### Density of states near the Fermi level, formation energy and volume per atom for a set of crystals of space group R3

We calculated the density of states near the Fermi level, formation energy and volume per atom of 9 crystals of space group R3 with r2SCAN. The runs were done in VASP. The table shows the results.

| crystal | DOS within 0.2 eV of the Fermi level (states/eV per atom) | formation energy (eV/atom) | volume per atom (Å³) |
|---|---|---|---|
| Cr3MoSi4 | 0.88 | -0.1282 | 12.5 |
| Fe3SeO6 | 0.86 | -1.1946 | 11.1 |
| TaCr3Si4 | 0.81 | -0.1162 | 12.9 |
| Fe3TeO6 | 0.78 | -1.3284 | 11.2 |
| Fe3SO6 | 0.51 | -1.2403 | 11.9 |
| Ni3PtSi4 | 0.36 | -0.3249 | 12.0 |
| Pd3PtSi4 | 0.32 | -0.3175 | 14.5 |
| Be4InAu3 | 0.21 | 0.0129 | 13.6 |
| Si7C | 0.10 | 0.3089 | 15.9 |

The density of states near the Fermi level is highest for Cr3MoSi4 (0.88 states/eV per atom) and lowest for Si7C (0.10 states/eV per atom). The density of states near the Fermi level and the volume per atom tend to move in opposite directions. A higher density of states near the Fermi level mostly goes with a smaller volume per atom. The tendency does not hold for Cr3MoSi4 and Fe3TeO6. The density of states near the Fermi level of Cr3MoSi4 is higher (0.88 states/eV per atom, against 0.78 states/eV per atom for Fe3TeO6). Its volume per atom is larger (12.5 Å³, against 11.2 Å³). Consider Fe3SO6 0.51 states/eV per atom, Fe3SeO6 0.86 states/eV per atom, Fe3TeO6 0.78 states/eV per atom. One element goes down a group from each crystal to the next. The density of states near the Fermi level does not change in one direction.